Results for crystals that contain mercury: density, mean nearest-neighbour distance and band gap

We calculated the density, mean nearest-neighbour distance and band gap of 7 crystals that contain mercury with mBEEF, using VASP, and collect the values below. The mean atomic mass listed here is derived from the formula rather than calculated.

```
crystal	density (g/cm³)	mean nearest-neighbour distance (Å)	band gap (eV)	mean atomic mass (u)
HgSe (rock salt)	9.827	2.8691	0.00	139.78
HgPbSe2 (P-4m2)	6.772	2.7672	0.45	141.43
GaAgHg2Te4 (I-42m)	6.937	2.7118	0.00	136.15
HgSe (zinc blende)	7.846	2.6784	0.00	139.78
HgSe (wurtzite)	7.831	2.6773	0.00	139.78
CdHg2Se3 (Cmc2_1)	7.031	2.6742	0.00	125.08
CdHgS2 (R3m)	6.019	2.5639	0.66	94.28
```

The mean atomic mass and the mean nearest-neighbour distance tend to move together. Where the mean atomic mass is higher, the mean nearest-neighbour distance is mostly larger too. Compare HgSe (wurtzite) and GaAgHg2Te4: the mean atomic mass is 139.78 u for HgSe (wurtzite) and 136.15 u for GaAgHg2Te4, while the mean nearest-neighbour distance is 2.6773 Å and 2.7118 Å. Against the tendency, the mean nearest-neighbour distance of HgSe (wurtzite) is smaller. The mean nearest-neighbour distance is largest for HgSe (rock salt) at 2.8691 Å and smallest for CdHgS2 at 2.5639 Å.